Calculated maximum gap near the Fermi level and maximum shift of a host atom for silicon vacancies in crystals that contain carbon

Here are 7 silicon vacancies in crystals that contain carbon with their maximum gap near the Fermi level and maximum shift of a host atom. The values come from PBE calculations run in VASP.

<table>
<tr><th>crystal</th><th>crystal structure</th><th>defect</th><th>max. gap near the Fermi level (eV)</th><th>max. shift of a host atom (Å)</th></tr>
<tr><td>TiSiC2</td><td>P3m1</td><td>Si vacancy, cell of 35 atoms</td><td>0.75</td><td>0.398</td></tr>
<tr><td>SiC7</td><td>P-42m</td><td>Si vacancy, −1% biaxial strain in the (001) plane, cell of 31 atoms</td><td>0.75</td><td>0.064</td></tr>
<tr><td>Si6GeC5</td><td>P31m</td><td>Si vacancy (site 3 of 3), cell of 35 atoms</td><td>0.70</td><td>1.819</td></tr>
<tr><td>HfSiC2</td><td>R3m</td><td>Si vacancy, cell of 27 atoms</td><td>0.60</td><td>0.543</td></tr>
<tr><td>Si2SnC3</td><td>P3m1</td><td>Si vacancy (site 2 of 2), cell of 23 atoms</td><td>0.59</td><td>0.377</td></tr>
<tr><td>SiC</td><td>P3m1</td><td>Si vacancy (site 3 of 5), cell of 39 atoms</td><td>0.41</td><td>0.321</td></tr>
<tr><td>HfTiSi2C4</td><td>P3m1</td><td>Si vacancy (site 2 of 2), cell of 31 atoms</td><td>0.24</td><td>1.132</td></tr>
</table>

Within this table, knowing the maximum gap near the Fermi level doesn't help much in guessing the maximum shift of a host atom. The maximum shift of a host atom runs from 0.064 Å for the Si vacancy in SiC7 up to 1.819 Å for the Si vacancy in Si6GeC5.